## Table of density and lattice parameter c for crystals of space group R-3m that contain iron

Using SIESTA with WC, I obtained density and lattice parameter c for 6 crystals of space group R-3m that contain iron. These are listed in the table.

| crystal | density (g/cm³) | c (Å) |
|---|---|---|
| Zr2V3Fe | 7.003 | 12.0255 |
| FeNi | 8.778 | 12.2136 |
| Fe3Ni2 | 8.495 | 12.1532 |
| MnFeCo3Pd3 | 9.925 | 12.7853 |
| MnFeCo3Pt3 | 14.065 | 12.7587 |
| MnFeCo3Ni3 | 9.029 | 12.1861 |

The largest value of density in this set, 14.065 g/cm³, is that of MnFeCo3Pt3. The smallest, 7.003 g/cm³, is that of Zr2V3Fe. In most cases I see a larger lattice parameter c go along with a higher density. MnFeCo3Pt3 and MnFeCo3Pd3 are an exception. MnFeCo3Pt3 has the higher density (14.065 g/cm³ against 9.925 g/cm³). Yet its lattice parameter c is smaller, at 12.7587 Å against 12.7853 Å.